The table below holds the distance to the site's neighbours and substitution energy of 14 silver-doped crystals. All values were calculated with PBEsol in VASP.

```
crystal	crystal structure	defect	mean distance to neighbours (Å)	substitution energy (eV)
CuAuSb2	P-3m1	Ag-doped, cell of 36 atoms	2.811	0.31
Hg2Pt	P4/mmm	Ag-doped, cell of 24 atoms	2.831	0.54
PdTe	NiAs type	Ag-doped, cell of 32 atoms	2.851	0.75
CdSiAs2	I-42d	Ag-doped, cell of 32 atoms	2.548	0.95
FeRh	CsCl type	Ag-doped, cell of 32 atoms	2.613	1.02
CdTe	zinc blende	Ag-doped, cell of 32 atoms	2.731	1.18
Ga2CdGeN4	I-4	Ag-doped, +1.5% biaxial strain in the (001) plane, cell of 32 atoms	2.219	2.08
ZnCd3SeS3	Pm	Ag-doped, cell of 32 atoms	2.523	2.19
La3BePS4	P-43m	Ag-doped, cell of 36 atoms	2.393	2.68
Lu2MgS4	spinel	Ag-doped, cell of 28 atoms	2.485	3.53
GeSnO4	P-42_1m	Ag-doped, cell of 24 atoms	2.065	6.21
SnSiO4	Cmmm	Ag-doped, cell of 24 atoms	2.072	8.87
CaMgF4	P4/mmm	Ag-doped, cell of 24 atoms	2.313	9.18
SrF2	fluorite	Ag-doped, cell of 24 atoms	2.423	9.32
```

Where the substitution energy is higher, the distance to the site's neighbours is mostly smaller. The tendency does not hold for Ag-doped Lu2MgS4 and Ag-doped Ga2CdGeN4: the substitution energy of Ag-doped Lu2MgS4 is higher (3.53 eV against 2.08 eV), but its distance to the site's neighbours, 2.485 Å, is larger than that of Ag-doped Ga2CdGeN4, 2.219 Å. Ag-doped SrF2 and Ag-doped GeSnO4 form another exception. Although the substitution energy of Ag-doped SrF2 is higher (9.32 eV against 6.21 eV), its distance to the site's neighbours is larger (2.423 Å against 2.065 Å). Of the crystals listed, Ag-doped SrF2 has the highest substitution energy, at 9.32 eV, and Ag-doped CuAuSb2 the lowest substitution energy, at 0.31 eV.

Defect energies are given for neutral defects, with atoms exchanged with the pure elements.